Here you'll find 12 point defects in crystals that contain tellurium. For each, the change in volume per atom, distance to the site's neighbours and maximum gap near the Fermi level were calculated with r2SCAN+D4 in the unnamed plane-wave code.

| crystal | crystal structure | defect | change in volume (%) | mean distance to neighbours (Å) | max. gap near the Fermi level (eV) |
|---|---|---|---|---|---|
| Zn5CdTe3Se3 | P3m1 | Br-doped, cell of 36 atoms | 2.204 | 2.742 | 0.41 |
| Zn3CdTe4 | Pm | 8.33% Al | 1.216 | 2.662 | 1.47 |
| ZnBeTe2 | I-42d | B-doped, cell of 32 atoms | −1.947 | 2.434 | 1.26 |
| Sr5TeSe4 | I4/m | Sb-doped, cell of 40 atoms | 1.240 | 3.286 | 1.39 |
| Cd2TeSe | R3m | Sb-doped, −1.2% biaxial strain in the (0001) plane, cell of 28 atoms | 0.379 | 2.743 | 0.47 |
| GaInCuAgTe4 | I-4 | 12.5% Hg | 0.465 | 2.794 | 0.54 |
| MgZn6Te7 | R3m | Ga-doped, cell of 42 atoms | 0.996 | 2.765 | 1.38 |
| Zn7TeSe2S4 | R3m | In-doped, cell of 42 atoms | 2.064 | 2.698 | 0.47 |
| Ga2TeSe | R3m | Cl-doped, −0.5% biaxial strain in the (0001) plane, cell of 28 atoms | −0.372 | 2.611 | 0.93 |
| Bi2Te2S | R-3m | Mg-doped, cell of 35 atoms | −2.236 | 2.841 | 0.79 |
| HgZnTe2 | R3m | Au-doped, cell of 28 atoms | −0.052 | 2.726 | 0.33 |
| Ga2Te5 | I4/m | 12.5% Zn | −1.620 | 2.659 | 1.16 |

Knowing the maximum gap near the Fermi level of a crystal here doesn't tell you much about its change in volume per atom. Among these, Zn3CdTe4 with 8.33% Al has the largest maximum gap near the Fermi level (1.47 eV) and Au-doped HgZnTe2 has the smallest maximum gap near the Fermi level (0.33 eV).